## Crystals of four elements: mean nearest-neighbour distance and formation energy

Listed here are 9 crystals of four elements, each with its mean nearest-neighbour distance and formation energy as calculated in VASP 6.6.1 at the PBE level.

```json
[
  {"crystal": "Cs2InBiCl6", "structure": "Fm-3m", "mean nearest-neighbour distance (Å)": 3.0252, "formation energy (eV/atom)": -1.45},
  {"crystal": "Cs2CuAsCl6", "structure": "Fm-3m", "mean nearest-neighbour distance (Å)": 2.7788, "formation energy (eV/atom)": -1.19},
  {"crystal": "ZnCdHg2Te4", "structure": "I-42m", "mean nearest-neighbour distance (Å)": 2.7595, "formation energy (eV/atom)": -0.31},
  {"crystal": "CuAuPtRu", "structure": "Pmm2", "mean nearest-neighbour distance (Å)": 2.6850, "formation energy (eV/atom)": 0.14},
  {"crystal": "Lu2Ru2SiGe", "structure": "Pmn2_1", "mean nearest-neighbour distance (Å)": 2.6107, "formation energy (eV/atom)": -0.78},
  {"crystal": "Pd3PtSiGe3", "structure": "Imm2", "mean nearest-neighbour distance (Å)": 2.5545, "formation energy (eV/atom)": -0.42},
  {"crystal": "VAlSi2S2", "structure": "P4mm", "mean nearest-neighbour distance (Å)": 2.4787, "formation energy (eV/atom)": -0.29},
  {"crystal": "Co2Ni2SiGe3", "structure": "Pm", "mean nearest-neighbour distance (Å)": 2.3253, "formation energy (eV/atom)": -0.33},
  {"crystal": "CaHfAl2O6", "structure": "Imm2", "mean nearest-neighbour distance (Å)": 1.9506, "formation energy (eV/atom)": -3.11}
]
```

Knowing the mean nearest-neighbour distance of a crystal here does not tell you much about its formation energy, since the two are not related in any obvious way. CuAuPtRu shows the highest formation energy in this set, 0.14 eV/atom, and CaHfAl2O6 the lowest, -3.11 eV/atom.